Each row gives the calculated mean nearest-neighbour distance, maximum zone-centre phonon frequency without LO shift and minimum optical phonon frequency of one of 7 crystals that contain vanadium (PBE, SIESTA 5.4.2).

```
crystal           mean nearest-neighbour distance (Å)  max. phonon at Γ, no LO shift (cm⁻¹)  min. optical phonon at Γ (cm⁻¹)
ScVC2 (R-3m)                                     2.16                                   691                            191.8
Ta2VN3 (P-6m2)                                   2.18                                   618                            127.1
VIr (P4/mmm)                                     2.67                                   238                            169.3
VW2N3 (P-6m2)                                    2.15                                   549                            100.6
VN (WC type)                                     2.07                                   584                            540.7
VSi (Cmmm)                                       2.49                                   419                            -52.5
LuVO4 (I4_1/amd)                                 1.81                                   885                             94.8
```

VIr has the largest mean nearest-neighbour distance in the table, 2.67 Å, and LuVO4 the smallest, 1.81 Å. Crystals with a higher maximum zone-centre phonon frequency without LO shift mostly have a smaller mean nearest-neighbour distance. ScVC2 goes against this: its maximum zone-centre phonon frequency without LO shift is higher than that of VN (691 cm⁻¹ against 584 cm⁻¹), yet its mean nearest-neighbour distance is larger (2.16 Å against 2.07 Å). Any negative phonon frequency in the table is an imaginary one, and its presence means that this form of the structure is not stable.